Below are calculated values of the elastic constant C13, longitudinal speed of sound, Debye temperature and elastic constant C44 for 8 crystals of space group I4mm. The method is MACE-MPA-0+D3(BJ), and the program is MACE 0.3.16.

| crystal | C13 (GPa) | longitudinal speed of sound (km/s) | elastic Debye temperature (K) | C44 (GPa) |
|---|---|---|---|---|
| BaLaGaO4 | 98.2 | 5.55 | 403.02 | 52.9 |
| Sc3AlGaN5 | 139.1 | 9.08 | 807.25 | 144.8 |
| Ba2Ca2BiAsS | 10.2 | 3.54 | 199.29 | 7.5 |
| Y2Sc4InN7 | 99.1 | 8.23 | 713.74 | 139.7 |
| Na2InAgO2 | 29.3 | 3.25 | 171.27 | 0.7 |
| Sr3HfSnO7 | 79.2 | 6.14 | 473.52 | 66.5 |
| Sr3HfGeO7 | 83.8 | 6.30 | 502.83 | 74.1 |
| ScBiTeO2 | 57.6 | 4.30 | 280.08 | 22.6 |

The longitudinal speed of sound and the elastic constant C13 tend to rise together. Where the longitudinal speed of sound is higher, the elastic constant C13 is mostly higher too. Ba2Ca2BiAsS does not fit the pattern when set beside Na2InAgO2. Its longitudinal speed of sound is higher (3.54 km/s against 3.25 km/s). Its elastic constant C13 is lower (10.2 GPa against 29.3 GPa).

If only the 3 crystals that contain scandium are counted, the mean elastic constant C13 is 98.6 GPa. The other crystals give a mean of 60.1 GPa. Of all crystals in the table, Sc3AlGaN5 has the highest elastic constant C13, at 139.1 GPa. The lowest elastic constant C13 belongs to Ba2Ca2BiAsS, at 10.2 GPa.